**A table of computed volume per atom and net spin moment per atom outside the frozen 4f shells for crystals that contain arsenic**

This table gives computed volume per atom and net spin moment per atom outside the frozen 4f shells for 8 crystals that contain arsenic. The calculations used PBE as implemented in VASP. We list the mean atomic mass for reference. It derives from the formula, not from the calculations.

```
crystal             volume per atom (Å³)  net moment per atom, without frozen 4f (μB)  mean atomic mass (u)
Pr2Mn3Cu9As7 (Pm)                  16.28                                          0.2                  73.5
Dy2Fe3Ni9As7 (P-6)                 13.91                                          0.1                  73.6
ErFe4As12 (Im-3)                   16.99                                          0.1                  75.9
Tm2Mn3Rh9As7 (P-6)                 15.92                                          0.5                  93.0
Pr5V2As6 (Pbam)                    25.32                                          0.0                  96.6
Nd2MnAs2 (Cmcm)                    23.80                                          0.0                  98.7
TmNiIrAs2 (P4/nmm)                 17.20                                          0.0                 113.9
Ho14Mn3As12 (R3)                   22.23                                          0.1                 116.3
```

Crystals with a larger volume per atom tend to have a smaller net spin moment per atom outside the frozen 4f shells. The trend is not strict. Compare Pr2Mn3Cu9As7 with Dy2Fe3Ni9As7. The volume per atom is larger for Pr2Mn3Cu9As7 (16.28 Å³ against 13.91 Å³). The net spin moment per atom outside the frozen 4f shells is larger for Pr2Mn3Cu9As7 (0.2 μB against 0.1 μB). At 25.32 Å³, Pr5V2As6 shows the largest volume per atom of the set. Dy2Fe3Ni9As7 shows the smallest, with 13.91 Å³. The volumes here come from PBE, which usually overestimates them slightly. As a result, densities are slightly underestimated.